### Calculated effective electron mass, effective hole mass and band gap for crystals that contain sulfur

Here are calculated effective electron mass, effective hole mass and band gap for 6 crystals that contain sulfur. The calculations were done with TPSS in VASP. All structures come from an earlier relaxation with PBE.

```
crystal          electron mass (mₑ)  hole mass (mₑ)  band gap (eV)
CsYSO (Pmm2)                  0.460            0.92            1.8
Mg3Zn5Se7S (Pm)               0.145            0.37            1.8
MgMnSeS (Pmm2)                1.450            0.48            1.1
Li2TaNbS6 (R3)                0.553            0.70            0.9
ZrHf3S8 (P-4m2)               0.491            0.40            0.8
CsInSO (Pmm2)                 0.323            1.20            0.6
```

The largest effective electron mass in the table belongs to MgMnSeS (1.450 mₑ), the smallest to Mg3Zn5Se7S (0.145 mₑ). Between effective electron mass and band gap there is no clear pattern in this table.